**Crystals with the fcc structure: density of states at the Fermi level, density and lattice parameter a**

Calculated density of states at the Fermi level, density and lattice parameter a of 8 crystals with the fcc structure. Method WC, program SIESTA 5.4.2.

| crystal | DOS at the Fermi level (states/eV per atom) | density (g/cm³) | a (Å) |
|---|---|---|---|
| Co | 1.180 | 9.3 | 3.47 |
| Cu | 0.286 | 9.4 | 3.55 |
| Nb | 1.468 | 8.4 | 4.18 |
| Al | 0.408 | 2.8 | 4.01 |
| Ti | 1.656 | 4.7 | 4.06 |
| W | 1.371 | 19.0 | 4.01 |
| Ta | 1.167 | 16.4 | 4.18 |
| Pd | 2.434 | 12.1 | 3.88 |

Lattice parameter a shows no clear dependence on density among these crystals.